The table below lists the change in volume per atom and substitution energy of 13 antimony-doped crystals that contain germanium, which I calculated with PBEsol in GPAW.

```
crystal,crystal structure,defect,change in volume (%),substitution energy (eV)
Si3Ge5,R3m,"Sb-doped, cell of 32 atoms",2.104,0.789
Si4Ge5Sn,R3m,"Sb-doped, cell of 30 atoms",2.062,0.668
Si8Ge3Sn,P3m1,"Sb-doped, cell of 36 atoms",1.846,0.779
SiGe3C,R3m,"Sb-doped, cell of 40 atoms",1.808,1.244
Si5GeSn2,Cmm2,"Sb-doped, cell of 32 atoms",1.506,0.606
Si14GeSn,P-42m,"Sb-doped, cell of 32 atoms",1.370,0.742
Si8Ge3C5,P-4,"Sb-doped, cell of 32 atoms",1.261,1.328
Si6Ge,Cm,"Sb-doped, cell of 28 atoms",1.126,0.854
Si7Ge9,P3m1,"Sb-doped, cell of 48 atoms",1.071,0.904
GeSn,zinc blende,"Sb-doped, cell of 32 atoms",0.955,0.656
Si3Ge,Amm2,"Sb-doped, +0.75% biaxial strain in the (11-20) plane, cell of 32 atoms",0.577,0.862
SiGe2Sn,R3m,"Sb-doped, cell of 28 atoms",0.377,0.542
Ge4TeSe3,R3m,"Sb-doped, cell of 32 atoms",-0.963,0.609
```

At one end of the range in substitution energy stands Sb-doped Si8Ge3C5 with 1.328 eV, at the other Sb-doped SiGe2Sn with 0.542 eV. If there is a connection between change in volume per atom and substitution energy in these crystals, the table does not show it clearly. Of the crystals in the table, 6 contain tin. Their mean substitution energy is 0.665 eV, against 0.941 eV for the remaining ones.

All defects here carry no charge. Their energies assume that atoms are exchanged with the pure elements.